## Tabulated density and estimated Vickers hardness of crystals of space group P3m1

For 6 crystals of space group P3m1, the density and estimated Vickers hardness were calculated with PET-OMat-S in UPET. The values are collected in the following table.

| crystal | density (g/cm³) | estimated Vickers hardness (GPa) |
|---|---|---|
| Al6SbP5 | 2.73 | 6.05 |
| AlInP2 | 3.60 | 5.73 |
| Si4SnC5 | 4.16 | 22.70 |
| GaIn2Sb3 | 5.34 | 2.84 |
| In3AsPN | 5.41 | 4.06 |
| GaInN2 | 6.35 | 11.58 |

The density and the estimated Vickers hardness show no clear relation in this table. Of the crystals in the table, 3 contain phosphorus. Their mean density is 3.91 g/cm³, against 5.28 g/cm³ for the others. Among these crystals, GaInN2 has the highest density, at 6.35 g/cm³, and Al6SbP5 the lowest, at 2.73 g/cm³.